# Crystals of space group P3m1 compared by c-axis Drude plasma energy, Young's modulus, electron mean free path at 300 K and basal-plane phonon-limited resistivity at 300 K

None of the numbers in this table were measured. They are the c-axis Drude plasma energy, Young's modulus, electron mean free path at 300 K and basal-plane phonon-limited resistivity at 300 K of 12 crystals of space group P3m1, computed with PBEsol in the unnamed plane-wave code.

```
crystal    c-axis Drude plasma energy (eV)  Young's modulus (GPa)  electron mean free path at 300 K (nm)  basal-plane phonon-limited resistivity at 300 K (μΩ cm)
Al3NiPt                                4.4                  207.3                                     29                                                      5.1
Al3NiAg                                4.9                  176.8                                     26                                                      5.7
Al3NiIrRu                              4.6                  234.7                                     26                                                      9.0
ZrHfTiN3                               7.1                  426.3                                      5                                                     17.4
Ta2Nb2CN                               5.3                  327.3                                      7                                                     20.7
AlCuIrRu                               4.8                  282.8                                      5                                                     25.7
TaNbGe                                 4.8                  106.6                                      6                                                     27.4
WMoGeC                                 5.0                  407.3                                      7                                                     29.8
TaMoCS                                 4.7                  417.9                                      3                                                     30.3
ZrNbN                                  3.1                  254.9                                      9                                                     38.2
TaWMoN3                                5.0                  478.8                                      2                                                     49.3
VMoSiC                                 3.5                  296.3                                      2                                                     51.2
```

Of all the crystals in the table, TaWMoN3 has the highest Young's modulus, at 478.8 GPa, and TaNbGe has the lowest, at 106.6 GPa. The electron mean free path at 300 K and the Young's modulus are broadly linked in an inverse way, in that crystals with a longer electron mean free path at 300 K mostly show a lower Young's modulus. Compare Al3NiIrRu and TaNbGe: the electron mean free path at 300 K is longer for Al3NiIrRu (26 nm, against 6 nm), while the Young's modulus is higher (234.7 GPa, against 106.6 GPa). If we separate the 4 crystals that contain molybdenum from the rest, the mean Young's modulus comes to 400.1 GPa for that group and 252.1 GPa for the others.